Mean nearest-neighbour distance, minimum direct gap and formation energy computed for a set of crystals that contain sulfur

For 11 crystals that contain sulfur, the mean nearest-neighbour distance, minimum direct gap and formation energy were calculated with r2SCAN in VASP and are given in the table.

```json
[
  {"crystal": "Ge8Te3Se2S3 (C2/m)", "mean nearest-neighbour distance (Å)": 2.635, "minimum direct gap (eV)": 0.278, "formation energy (eV/atom)": -0.07},
  {"crystal": "Ag3AsS4 (I-42m)", "mean nearest-neighbour distance (Å)": 2.331, "minimum direct gap (eV)": 0.800, "formation energy (eV/atom)": -0.15},
  {"crystal": "IrHS2 (R3m)", "mean nearest-neighbour distance (Å)": 1.838, "minimum direct gap (eV)": 1.768, "formation energy (eV/atom)": -0.37},
  {"crystal": "GaAuS2 (I-42d)", "mean nearest-neighbour distance (Å)": 2.348, "minimum direct gap (eV)": 0.341, "formation energy (eV/atom)": -0.45},
  {"crystal": "ZnAg2GeS4 (I-42m)", "mean nearest-neighbour distance (Å)": 2.330, "minimum direct gap (eV)": 0.998, "formation energy (eV/atom)": -0.46},
  {"crystal": "Zn6Te4SeS (P3)", "mean nearest-neighbour distance (Å)": 2.484, "minimum direct gap (eV)": 1.263, "formation energy (eV/atom)": -0.65},
  {"crystal": "AlGaCu2Se2S2 (C2)", "mean nearest-neighbour distance (Å)": 2.315, "minimum direct gap (eV)": 1.346, "formation energy (eV/atom)": -0.75},
  {"crystal": "HfP2S6 (Fdd2)", "mean nearest-neighbour distance (Å)": 2.077, "minimum direct gap (eV)": 2.750, "formation energy (eV/atom)": -0.83},
  {"crystal": "LiNbS3 (R3c)", "mean nearest-neighbour distance (Å)": 2.347, "minimum direct gap (eV)": 1.286, "formation energy (eV/atom)": -1.12},
  {"crystal": "HfSnS4 (P-4m2)", "mean nearest-neighbour distance (Å)": 2.547, "minimum direct gap (eV)": 1.521, "formation energy (eV/atom)": -1.14},
  {"crystal": "LaCuSO (P4/nmm)", "mean nearest-neighbour distance (Å)": 2.381, "minimum direct gap (eV)": 1.964, "formation energy (eV/atom)": -2.31}
]
```

HfP2S6 has the largest minimum direct gap in the set, 2.750 eV, while Ge8Te3Se2S3 has the smallest minimum direct gap, 0.278 eV. Most crystals with a larger minimum direct gap show a lower formation energy.

IrHS2 has a larger minimum direct gap than Zn6Te4SeS, 1.768 eV against 1.263 eV. Its formation energy is nevertheless higher, −0.37 eV/atom against −0.65 eV/atom. HfP2S6 and HfSnS4 also depart from the tendency. Although HfP2S6 has the larger minimum direct gap of the two (2.750 eV against 1.521 eV), its formation energy of −0.83 eV/atom is higher than the −1.14 eV/atom found for HfSnS4.

Calculations of this kind do not show whether all of these crystals can be made. Some of them exist only on paper.